The table below lists the transverse speed of sound and bulk modulus of 19 crystals that contain sulfur, calculated with PBEsol in VASP.

```
crystal            transverse speed of sound (km/s)  bulk modulus (GPa)
HfSnS4 (I-4)                                  1.262               11.20
Hg2SeS (P3m1)                                 1.365               54.74
MgHg3Se2S2 (R3m)                              1.500               53.88
BeHg3S4 (P-43m)                               1.816               67.88
LiAg2PS4 (I-42m)                              1.931               51.24
MgCd3S4 (P-43m)                               2.043               60.74
Zn3HgSe2S2 (P3m1)                             2.105               66.34
AgGaS2 (P3m1)                                 2.154               85.27
Zn4Te3S (Pmm2)                                2.167               55.42
Cd3Se2S (P-3m1)                               2.178               75.22
Mg2ZnCdSO3 (Pm)                               2.543               99.01
Mg4CdS5 (I-4m2)                               2.590               58.97
ZnGa2S4 (I-4)                                 2.806               48.35
Al2Cu2S3O (Pm)                                2.991               90.74
Ge3SeS2 (P-3m1)                               3.211               70.39
WS2O (P4/mmm)                                 3.426              136.75
Fe2Se3S (Pm)                                  3.951              145.12
Mg6WSO12 (R-3)                                4.181              149.88
Sc2SN (P4/mmm)                                5.117              146.01
```

With 149.88 GPa, the bulk modulus of Mg6WSO12 is the highest in the table. That of HfSnS4, 11.20 GPa, is the lowest. In general, a higher transverse speed of sound goes with a higher bulk modulus, although the trend is not strict. One counterexample is ZnGa2S4, whose transverse speed of sound of 2.806 km/s is higher than that of BeHg3S4 (1.816 km/s). Its bulk modulus of 48.35 GPa is nevertheless lower than the 67.88 GPa found for BeHg3S4. The trend also fails for Mg4CdS5 relative to AgGaS2. Although the transverse speed of sound of Mg4CdS5, at 2.590 km/s, is higher than the 2.154 km/s of AgGaS2, the bulk modulus of Mg4CdS5 is lower, with 58.97 GPa compared with 85.27 GPa. The 4 crystals that contain oxygen have a mean bulk modulus of 119.09 GPa, while the others average 70.05 GPa.